# Maximum shift of a host atom and outward shift of the neighbours of germanium vacancies

This data set lists the maximum shift of a host atom and outward shift of the neighbours of 12 germanium vacancies, all calculated with r2SCAN in the unnamed code.

| crystal | crystal structure | defect | max. shift of a host atom (Å) | mean outward shift of neighbours (Å) |
|---|---|---|---|---|
| SiGe3Sn2N8 | R3m | Ge vacancy, cell of 27 atoms | 0.320 | 0.168 |
| Ge2SnN4 | P2_1/m | Ge vacancy (site 1 of 2), cell of 27 atoms | 0.455 | 0.072 |
| ZnNi2Ge | Heusler | Ge vacancy, cell of 31 atoms | 0.098 | 0.057 |
| GeSn2Te4 | C2/m | Ge vacancy, cell of 34 atoms | 0.245 | 0.056 |
| Sc4Co7Ge6 | Im-3m | Ge vacancy, cell of 33 atoms | 0.206 | 0.025 |
| TiGe2 | Fddd | Ge vacancy, cell of 35 atoms | 0.225 | -0.054 |
| Si5GeC4 | I-4 | Ge vacancy, cell of 39 atoms | 0.330 | -0.238 |
| GePb3C2 | P3m1 | Ge vacancy, cell of 23 atoms | 0.715 | -0.344 |
| Si5Ge6Sn | P3m1 | Ge vacancy (site 5 of 6), cell of 47 atoms | 0.480 | -0.356 |
| Si2GeSnC2 | P3m1 | Ge vacancy (site 1 of 2), cell of 47 atoms | 0.462 | -0.432 |
| Si5Ge7Sn2 | Imm2 | Ge vacancy (site 2 of 4), cell of 27 atoms | 1.825 | -0.456 |
| SiGe2Pb | P3m1 | Ge vacancy (next to 1 Pb and 3 Si), cell of 31 atoms | 2.140 | -0.513 |

- The largest maximum shift of a host atom in the table belongs to the Ge vacancy in SiGe2Pb, at 2.140 Å. The smallest belongs to the Ge vacancy in ZnNi2Ge, at 0.098 Å.
- The outward shift of the neighbours and the maximum shift of a host atom tend to run in opposite directions here: a larger outward shift of the neighbours usually comes with a smaller maximum shift of a host atom.
- The Ge vacancy in Ge2SnN4 and the Ge vacancy in TiGe2 go against this tendency. The outward shift of the neighbours of the Ge vacancy in Ge2SnN4 (0.072 Å) is larger than that of the Ge vacancy in TiGe2 (-0.054 Å), yet its maximum shift of a host atom (0.455 Å) is larger than the maximum shift of a host atom of the Ge vacancy in TiGe2 (0.225 Å).
- Among the crystals, 6 contain silicon. Their mean maximum shift of a host atom is 0.926 Å, compared with 0.324 Å for the others.